Calculated volume per atom and band gap for crystals that contain aluminium

We ran MS2 calculations in VASP for 10 crystals that contain aluminium. The table gives the resulting volume per atom and band gap for each of them. Whether all of these crystals can be made is not something these calculations answer. A few of them are known only on paper.

\begin{tabular}{lrrr}
\hline
crystal & structure & volume per atom (Å³) & band gap (eV) \\
\hline
AlRu3W2 & P4/mmm & 14.0 & 0.000 \\
ZrAlCu2 & Heusler & 14.7 & 0.000 \\
Al2Rh & antifluorite & 16.5 & 0.000 \\
AlCoCu & half-Heusler & 13.5 & 0.000 \\
AlBP2 & P3m1 & 15.8 & 0.899 \\
AlGaSbAs & I2\_12\_12\_1 & 25.6 & 1.034 \\
AlSb & zinc blende & 29.4 & 1.506 \\
AlAgS2 & I-42d & 21.0 & 2.369 \\
Sr2TaAlO6 & Fm-3m & 11.8 & 3.834 \\
Sc2AlInO6 & R3 & 11.1 & 4.160 \\
\hline
\end{tabular}

The band gap does not follow the volume per atom in any clear way in this set.